Crystals with the zinc-blende structure: calculated density and volume per atom

This table collects calculated density and volume per atom for 8 crystals with the zinc-blende structure, obtained with PBEsol0 in the unnamed code. Unlike the other columns, the mean atomic mass comes directly from the formula, not from the calculations.

| crystal | mean atomic mass (u) | density (g/cm³) | volume per atom (Å³) |
|---|---|---|---|
| HgS | 116.3 | 7.7 | 25.05 |
| GaAs | 72.3 | 5.4 | 22.31 |
| ZnSe | 72.2 | 5.3 | 22.40 |
| BeTe | 68.3 | 5.1 | 22.03 |
| InP | 72.9 | 4.8 | 25.03 |
| ZnS | 48.7 | 4.2 | 19.28 |
| GaP | 50.3 | 4.2 | 19.97 |
| SiC | 20.0 | 3.3 | 10.18 |

Most crystals with a larger volume per atom also show a higher mean atomic mass, although the pattern is not strict. The tendency does not hold for ZnSe and GaAs. With 22.40 Å³ against 22.31 Å³, ZnSe leads in volume per atom, while its mean atomic mass of 72.2 u is lower than the 72.3 u of GaAs. The volume per atom ranges from 10.18 Å³ for SiC to 25.05 Å³ for HgS.